### Zirconium-doped crystals: substitution energy and density of states near the Fermi level

Calculated values (PBEsol, Quantum ESPRESSO) of the substitution energy and density of states near the Fermi level are listed for 10 zirconium-doped crystals.

```
crystal     crystal structure                      defect  substitution energy (eV)  DOS within 0.4 eV of the Fermi level (states/eV per atom)
YB2                    P6/mmm  Zr-doped, cell of 24 atoms                      −1.1                                                       0.32
Ta2NbN3                   P-6  Zr-doped, cell of 36 atoms                      −0.8                                                       0.10
HfTaNb2C4              P4/mmm  Zr-doped, cell of 32 atoms                      −0.6                                                       0.31
HfNbC2                   R-3m  Zr-doped, cell of 28 atoms                      −0.5                                                       0.28
YTaW4                   F-43m  Zr-doped, cell of 24 atoms                      −0.5                                                       0.54
TiNbO4                   Pmma  Zr-doped, cell of 24 atoms                      −0.4                                                       0.58
TiPd2                  I4/mmm  Zr-doped, cell of 27 atoms                      −0.2                                                       0.64
HfTiN                    Cmmm  Zr-doped, cell of 24 atoms                       0.0                                                       0.48
Ti2PtIrSi4                 Pm  Zr-doped, cell of 32 atoms                       0.0                                                       0.46
TaMo                CsCl type  Zr-doped, cell of 32 atoms                       0.6                                                       0.72
```

Crystals with a higher substitution energy mostly have a higher density of states near the Fermi level as well. This does not hold for Zr-doped Ti2PtIrSi4 and Zr-doped TiNbO4. The substitution energy of Zr-doped Ti2PtIrSi4, 0.0 eV, exceeds the −0.4 eV of Zr-doped TiNbO4, but the density of states near the Fermi level of Zr-doped Ti2PtIrSi4 is lower: 0.46 states/eV per atom against 0.58 states/eV per atom. The tendency fails for Zr-doped HfNbC2 and Zr-doped YB2 too: with −0.5 eV against −1.1 eV, Zr-doped HfNbC2 has the higher substitution energy, but with 0.28 states/eV per atom against 0.32 states/eV per atom, its density of states near the Fermi level is lower than that of Zr-doped YB2. Mean density of states near the Fermi level: 0.32 states/eV per atom for the 4 crystals that contain niobium, 0.53 states/eV per atom for the rest. Range of the density of states near the Fermi level: from 0.10 states/eV per atom for Zr-doped Ta2NbN3 to 0.72 states/eV per atom for Zr-doped TaMo. The defects are neutral, and their energies are for atoms exchanged with the pure elements.